This table collects calculated bulk modulus and volume per atom for 11 crystals that contain copper, obtained with EAM as implemented in LAMMPS.

| crystal | structure | bulk modulus (GPa) | volume per atom (Å³) |
|---|---|---|---|
| TiTaCu2 | Heusler | 140.3 | 14.5 |
| Cu4Ag3Pt | Pmm2 | 122.4 | 14.3 |
| CoNiCu | I4mm | 157.1 | 11.3 |
| TiAlCu | Imma | 91.0 | 15.2 |
| ZrTaCu2 | P4mm | 133.8 | 15.4 |
| CoCu | Amm2 | 140.9 | 11.5 |
| Co3Cu | Cu3Au type | 166.9 | 11.3 |
| Ti2AlCu | P4/mmm | 84.0 | 16.0 |
| NiCu5AgPt | Pmm2 | 113.9 | 12.6 |
| AlCu2Ag | Pm | 117.9 | 14.7 |
| CoNiCu2 | P2/c | 140.8 | 11.5 |

- On the whole, the bulk modulus runs against the volume per atom, with a larger volume per atom usually accompanied by a lower bulk modulus.
- This does not hold for ZrTaCu2 and NiCu5AgPt. The volume per atom of ZrTaCu2 is larger (15.4 Å³ against 12.6 Å³), while its bulk modulus is higher (133.8 GPa against 113.9 GPa).
- At 166.9 GPa, the bulk modulus of Co3Cu is the highest in the table, while Ti2AlCu has the lowest, 84.0 GPa.
- A mean bulk modulus of 97.6 GPa holds for the 3 crystals that contain aluminium, against 139.5 GPa for all others.